The table lists the distance to the site's neighbours and substitution energy of 10 nickel-doped crystals, calculated with PBE in VASP 6.6.1.

<table>
<tr><th>crystal</th><th>crystal structure</th><th>defect</th><th>mean distance to neighbours (Å)</th><th>substitution energy (eV)</th></tr>
<tr><td>W3MoSi8</td><td>Pmmm</td><td>Ni-doped, cell of 24 atoms</td><td>2.60</td><td>1.36</td></tr>
<tr><td>Li2FeCoP2</td><td>P-4m2</td><td>Ni-doped, cell of 24 atoms</td><td>2.68</td><td>0.77</td></tr>
<tr><td>Mo</td><td>bcc</td><td>Ni-doped, cell of 32 atoms</td><td>2.74</td><td>0.75</td></tr>
<tr><td>MgCuAs</td><td>P4/nmm</td><td>Ni-doped, cell of 24 atoms</td><td>2.72</td><td>-0.34</td></tr>
<tr><td>Nb2MnCoSb2</td><td>R3m</td><td>Ni-doped, cell of 24 atoms</td><td>2.63</td><td>0.79</td></tr>
<tr><td>TiAlGa</td><td>I-4m2</td><td>Ni-doped, cell of 24 atoms</td><td>2.76</td><td>-0.25</td></tr>
<tr><td>LaCrO3</td><td>R-3c</td><td>Ni-doped, cell of 30 atoms</td><td>2.05</td><td>3.11</td></tr>
<tr><td>FeCo2Ge</td><td>Heusler</td><td>Ni-doped, cell of 32 atoms</td><td>2.47</td><td>0.14</td></tr>
<tr><td>Au</td><td>fcc</td><td>Ni-doped, cell of 27 atoms</td><td>2.88</td><td>0.19</td></tr>
<tr><td>Ba2TiSnO6</td><td>Fm-3m</td><td>Ni-doped, cell of 40 atoms</td><td>2.00</td><td>4.22</td></tr>
</table>

The highest substitution energy in the table belongs to Ni-doped Ba2TiSnO6 (4.22 eV), the lowest to Ni-doped MgCuAs (-0.34 eV). The substitution energy generally runs against the distance to the site's neighbours: a larger distance to the site's neighbours mostly comes with a lower substitution energy.

Against this tendency, Ni-doped Li2FeCoP2 combines a larger distance to the site's neighbours than Ni-doped FeCo2Ge (2.68 Å against 2.47 Å) with a substitution energy that is higher (0.77 eV against 0.14 eV). A further exception is Ni-doped Au, which has a larger distance to the site's neighbours than Ni-doped MgCuAs (2.88 Å against 2.72 Å) but a higher substitution energy (0.19 eV against -0.34 eV). Each defect is neutral, and its energy is defined by exchange of atoms with the pure elements.